The ionisation energy and minimum direct gap of films with (001) faces

The table covers 9 films with (001) faces. For each one it lists the ionisation energy and minimum direct gap, as calculated in GPAW 26.7.0 with r2SCAN.

```
crystal       crystal structure                     film  ionisation energy (eV)  minimum direct gap (eV)
SrSnTe2(001)                  –  13 Å, Sn at the surface                     5.0                     0.94
Si(001)                    Ia-3          6.7 Å, H-capped                     4.5                     1.44
AlAs(001)                  Pa-3                   13.9 Å                     5.6                     1.51
RbBSe3(001)              P2_1/c                    8.9 Å                     4.8                     2.00
CsI3(001)                  Pnma                   15.7 Å                     6.2                     2.18
InI(001)                   Cmcm                    4.7 Å                     5.5                     2.28
NbAlO4(001)                C2/m                   18.5 Å                     7.2                     3.74
BaWO4(001)               I4_1/a                    6.3 Å                     7.1                     5.07
CaSO4(001)                 Cmcm                    7.0 Å                     7.5                     6.88
```

As a rule, the crystals with a larger minimum direct gap also have a higher ionisation energy, though the rule is not strict. The tendency does not hold everywhere. Take Si(001) and SrSnTe2(001): Si(001) has the larger minimum direct gap, 1.44 eV against 0.94 eV, but its ionisation energy of 4.5 eV is lower than the 5.0 eV of SrSnTe2(001). The ionisation energy runs from 4.5 eV for Si(001) up to 7.5 eV for CaSO4(001). Among the crystals that contain oxygen, of which there are 3, the ionisation energy averages 7.3 eV. The rest of the table averages 5.3 eV.